The gap between filled and empty levels and maximum shift of a host atom of 14 point defects in crystals that contain tin in this table come from PBE calculations in CP2K.

| crystal | crystal structure | defect | gap between filled and empty levels (eV) | max. shift of a host atom (Å) |
|---|---|---|---|---|
| CdSnF6 | R-3 | Sn interstitial, cell of 33 atoms | 1.89 | 0.969 |
| SnO2 | P4_2/mnm | O vacancy, cell of 23 atoms | 0.77 | 0.080 |
| Si5Ge4Sn | Imm2 | Si-on-Sn antisite, cell of 50 atoms | 0.16 | 0.192 |
| Si2Ge3Sn | Cm | Si-on-Ge antisite (site 1 of 6), cell of 24 atoms | 0.07 | 0.050 |
| Hf2Sn2SeS7 | Cm | Hf vacancy, cell of 23 atoms | 0.07 | 0.971 |
| Si4Ge3Sn | Pm | Si interstitial, +0.75% biaxial strain in the (100) plane, cell of 33 atoms | 0.00 | 0.077 |
| SiSn7 | P-43m | Sn-on-Si antisite, cell of 32 atoms | 0.00 | 0.186 |
| SiGe2Sn | P-4m2 | O interstitial, cell of 33 atoms | 0.00 | 0.579 |
| Si2GeSn | Pmm2 | Ge-on-Sn antisite, −2.4% biaxial strain in the (001) plane, cell of 32 atoms | 0.00 | 0.137 |
| GeSnO4 | Pmn2_1 | O vacancy (next to 3 Ge), cell of 23 atoms | 0.00 | 0.176 |
| SnC | P6_3mc | C vacancy (site 2 of 2), cell of 31 atoms | 0.00 | 0.113 |
| Si14GeSn | Amm2 | Si vacancy (site 7 of 7), cell of 31 atoms | 0.00 | 0.821 |
| Ge5Sn3 | P3m1 | Sn vacancy (site 3 of 3), cell of 31 atoms | 0.00 | 0.539 |
| SiSn3O8 | Cmmm | H interstitial, cell of 25 atoms | 0.00 | 0.337 |

The largest maximum shift of a host atom belongs to the Hf vacancy in Hf2Sn2SeS7 (0.971 Å), the smallest to the Si-on-Ge antisite in Si2Ge3Sn (0.050 Å). Here the gap between filled and empty levels says little about the maximum shift of a host atom.